# Crystals of space group P2/m compared by lattice parameter b, density, mean nearest-neighbour distance and formation energy

The table lists 16 crystals of space group P2/m with their lattice parameter b, density, mean nearest-neighbour distance and formation energy. All values come from PBE+D3(BJ) calculations run in VASP 6.6.1.

```
crystal       b (Å)  density (g/cm³)  mean nearest-neighbour distance (Å)  formation energy (eV/atom)
Bi2Sb2Te5Se  4.2848            7.179                                 3.03                     −0.1958
HfSnTe4      3.9178            7.312                                 2.89                     −0.4309
MgZnI4       4.0695            5.097                                 2.86                     −1.0611
AgSbBr4      4.0596            5.053                                 2.82                     −0.6885
ZrSnSe4      3.7731            5.781                                 2.70                     −0.7942
NiSbTe4      3.9945            7.382                                 2.70                     −0.1144
TaSn3Se8     3.7207            6.457                                 2.66                     −0.4412
ScTaSb2Cl2   3.1387            6.518                                 2.64                     −0.6691
TaPtSe4      3.6284            8.813                                 2.56                     −0.4428
Pt2TeSe3     3.8480            9.990                                 2.56                     −0.3701
HfVSe4       3.5320            7.040                                 2.55                     −0.9573
VPTe2Se2     3.4329            6.116                                 2.54                     −0.2175
VAlSe4       3.3927            5.393                                 2.48                     −0.5993
ZrHfTa2S8    3.4470            6.193                                 2.48                     −1.3876
PtSnSe2S2    3.7339            6.864                                 2.48                     −0.4522
GeSeS        3.5067            4.878                                 2.47                     −0.2375
```

Put the mean nearest-neighbour distance next to the lattice parameter b. Where the mean nearest-neighbour distance is larger, the lattice parameter b is mostly larger as well. ScTaSb2Cl2 and PtSnSe2S2 break the pattern. The mean nearest-neighbour distance of ScTaSb2Cl2 is larger: 2.64 Å against 2.48 Å. But its lattice parameter b is smaller: 3.1387 Å against 3.7339 Å. In the table, Bi2Sb2Te5Se has the largest lattice parameter b. That value is 4.2848 Å. At the other end sits ScTaSb2Cl2, with 3.1387 Å.